**Elastic constant C12 and elastic constant C11, crystals that contain copper**

This table gives 7 crystals that contain copper with their elastic constant C12 and elastic constant C11, calculated in LAMMPS 22 Jul 2025 with EAM. Mean atomic mass is taken from the formula alone.

| crystal | C12 (GPa) | mean atomic mass (u) | C11 (GPa) |
|---|---|---|---|
| Al2Cu (I4/mcm) | 92 | 39.2 | 202.55 |
| Ti7Al4Cu3 (P4mm) | 51 | 45.3 | 123.30 |
| Co2Ni2Cu (R-3m) | 118 | 59.8 | 289.46 |
| FeCu2 (fluorite) | 114 | 61.0 | 105.34 |
| CoCu3 (P-6m2) | 122 | 62.4 | 226.85 |
| Ni2Cu7 (P-31m) | 109 | 62.5 | 244.58 |
| CoCu7 (P-6m2) | 122 | 63.0 | 221.37 |

Elastic constant C12 averages 121 GPa over the 3 crystals that contain cobalt and 92 GPa over the remaining ones. On the whole, elastic constant C12 follows mean atomic mass: the higher the mean atomic mass, the higher the elastic constant C12, with exceptions. Ni2Cu7 and Co2Ni2Cu go against this: Ni2Cu7 has the higher mean atomic mass (62.5 u against 59.8 u) but the lower elastic constant C12 (109 GPa against 118 GPa).